**Calculated minimum direct gaps of crystals that contain bromine**

For 9 crystals that contain bromine, the table gives the minimum direct gaps as we calculate them with HSE06, using the unnamed code. A relaxation with PBE+D3(BJ) provides the crystal structures for these calculations. Unlike the other columns, the mean atomic mass follows directly from the formula.

| crystal | structure | mean atomic mass (u) | minimum direct gap (eV) |
|---|---|---|---|
| AuBiBr4 | Cmmm | 120.93 | 1.41 |
| Ti2BrN2Cl | Pmm2 | 39.85 | 1.59 |
| TiBr2F2 | Cmmm | 49.13 | 1.85 |
| SnBr2F2 | Cmmm | 63.30 | 2.47 |
| Al2PBrCl2 | P2/m | 39.29 | 2.72 |
| Lu2PBrCl2 | P2/m | 88.62 | 2.75 |
| Sc2H3Br3 | R32 | 41.58 | 3.21 |
| HfBr2F2 | Cmmm | 75.26 | 3.83 |
| Sc2Br3F3 | R3 | 48.33 | 4.65 |

We find no clear link between mean atomic mass and minimum direct gap here. A close match in mean atomic mass (49.13 u for TiBr2F2, 48.33 u for Sc2Br3F3) does not carry over to the minimum direct gap, which is 1.85 eV for TiBr2F2 and 4.65 eV for Sc2Br3F3.